**Crystals that contain caesium: maximum zone-centre phonon frequency without LO shift and volume per atom**

For 11 crystals that contain caesium, the maximum zone-centre phonon frequency without LO shift and volume per atom were calculated with PBE, using the unnamed plane-wave code, and are given in the following table.

```
crystal,"max. phonon at Γ, no LO shift (cm⁻¹)",volume per atom (Å³)
CsLuTi2O6 (Amm2),699.43,13.6
Cs2PtF6 (P-3m1),543.99,20.4
CsLiMoO4 (F-43m),923.57,22.1
Cs3YbF6 (Fm-3m),455.23,25.1
CsAlBrF2 (Imm2),749.08,31.3
CsCuAuCl3 (Ama2),285.23,32.0
Cs2BaSi4 (Ima2),475.87,36.0
Cs2BrF (R-3m),139.83,38.1
Cs2AlCuI6 (Fm-3m),188.95,38.2
Cs2GaCuI6 (Fm-3m),111.40,38.8
Cs2InCuI6 (Fm-3m),111.27,40.9
```

The maximum zone-centre phonon frequency without LO shift and the volume per atom tend to move in opposite directions across the table. Of CsLiMoO4 and CsLuTi2O6, it is CsLiMoO4 that has the higher maximum zone-centre phonon frequency without LO shift (923.57 cm⁻¹, against 699.43 cm⁻¹ for CsLuTi2O6). Its volume per atom, however, is larger: 22.1 Å³ against 13.6 Å³. The maximum zone-centre phonon frequency without LO shift ranges from 111.27 cm⁻¹ for Cs2InCuI6 to 923.57 cm⁻¹ for CsLiMoO4.